The distance to the site's neighbours and maximum gap near the Fermi level of point defects in crystals that contain arsenic

The table lists 10 point defects in crystals that contain arsenic. For each one it gives the distance to the site's neighbours and maximum gap near the Fermi level. All values were calculated with HSE06 in the unnamed plane-wave code.

```
crystal       crystal structure                      defect  mean distance to neighbours (Å)  max. gap near the Fermi level (eV)
CdGeAs2                   I-42d  In-doped, cell of 40 atoms                           2.6682                                0.27
La2Zn2SbAsO2               P4mm  Cd-doped, cell of 32 atoms                           2.8658                                0.99
Ag3AsS4                  Pmn2_1                    12.5% Bi                           2.4602                                1.20
LaAsO4                   I4_1/a   P-doped, cell of 60 atoms                           1.5520                                6.29
BeCdGe2As4                  I-4  Ga-doped, cell of 40 atoms                           2.4735                                1.05
AlAs                zinc blende                    6.25% Bi                           2.6588                                1.77
BaNi2As2O8                  R-3   P-doped, cell of 52 atoms                           1.5468                                4.80
Mg2AsN3                  Cmc2_1  Se-doped, cell of 48 atoms                           2.3389                                1.88
Cu3AsS4                  Pmn2_1   N-doped, cell of 32 atoms                           1.9310                                1.15
InAs                zinc blende  Hg-doped, cell of 32 atoms                           2.6394                                0.22
```

As a rule, the maximum gap near the Fermi level goes down as the distance to the site's neighbours goes up. It is a tendency, not a law. The tendency does not hold for Cd-doped La2Zn2SbAsO2 and Hg-doped InAs. With 2.8658 Å against 2.6394 Å, Cd-doped La2Zn2SbAsO2 has the larger distance to the site's neighbours, but with 0.99 eV against 0.22 eV, its maximum gap near the Fermi level is larger. At the top for distance to the site's neighbours stands Cd-doped La2Zn2SbAsO2, with 2.8658 Å. At the bottom stands P-doped BaNi2As2O8, with 1.5468 Å.